Below are calculated surface energy, electron affinity, band gap and ionisation energy for 11 films with (11-20) faces. The method throughout is PBE, and the code is VASP.

| crystal | crystal structure | film | surface energy (J/m²) | electron affinity (eV) | band gap (eV) | ionisation energy (eV) |
|---|---|---|---|---|---|---|
| Ga5As2P3(11-20) | R3m | 5.9 Å | 0.7 | 4.8 | 0.4 | 5.243 |
| AlGa2SbAs2(11-20) | P3m1 | 6.3 Å | 0.6 | 4.7 | 0.3 | 4.982 |
| AlGaInSb3(11-20) | P3m1 | 6.7 Å | 0.4 | 4.5 | 0.2 | 4.718 |
| SiPb(11-20) | wurtzite | 8.8 Å | 0.5 | 4.3 | 0.3 | 4.597 |
| ZnCdSeS(11-20) | R3m | 6.1 Å | 0.3 | 4.0 | 1.8 | 5.807 |
| Al3In2Sb5(11-20) | R3m | 9.0 Å | 0.4 | 3.9 | 0.8 | 4.764 |
| Al2Ga3As5(11-20) | R3m | 4.1 Å | 0.5 | 3.7 | 1.7 | 5.381 |
| Mg3HgSeS3(11-20) | P3m1 | 4.1 Å | 0.2 | 3.5 | 2.6 | 6.107 |
| MgZn4SeS4(11-20) | R3m | 3.9 Å | 0.3 | 3.3 | 3.0 | 6.258 |
| SrTiNi2Sb2(11-20) | R3m | 4.3 Å | 1.0 | 3.3 | 0.4 | 3.654 |
| BaCuP(11-20) | P6_3/mmc | 8.5 Å | 0.6 | 2.4 | 0.5 | 2.878 |

Crystals with a higher ionisation energy tend to have a larger band gap as well, though this is a tendency and not a strict rule. An exception to watch for is AlGa2SbAs2(11-20). Its ionisation energy of 4.982 eV is above the 2.878 eV of BaCuP(11-20), and still its band gap (0.3 eV) is smaller than that of BaCuP(11-20) (0.5 eV). For the 3 entries that contain selenium, the mean band gap comes to 2.5 eV. For all other entries it is 0.6 eV. Of all the entries, MgZn4SeS4(11-20) has the largest band gap, at 3.0 eV, and AlGaInSb3(11-20) has the smallest, at 0.2 eV.